**Table of mean nearest-neighbour distance and Debye temperature for crystals of space group Pmm2**

The mean nearest-neighbour distance and Debye temperature in this table belong to 12 crystals of space group Pmm2 and result from calculations with PET-OMat-S in UPET.

```
crystal      mean nearest-neighbour distance (Å)  elastic Debye temperature (K)
Ag2AuIr                                     2.81                            184
In8Sb3As5                                   2.72                            209
Mg2Zn2Te3S                                  2.57                            220
MnNi4Pt2Ru                                  2.57                            366
MnFe2Ni5Pt4                                 2.57                            377
CoMoSiGe                                    2.52                            346
TaVMo2P4                                    2.45                            537
TaNb3As2N2                                  2.41                            486
GaBSbAs                                     2.31                            325
Hf3W5N8                                     2.18                            505
GaBAsP                                      2.16                            484
Ga3InSbN3                                   2.13                            381
```

In general, a higher Debye temperature goes with a smaller mean nearest-neighbour distance in this table. The tendency breaks for TaVMo2P4 and Ga3InSbN3. With 537 K against 381 K, the Debye temperature of TaVMo2P4 is higher, yet its mean nearest-neighbour distance (2.45 Å) is larger than that of Ga3InSbN3 (2.13 Å).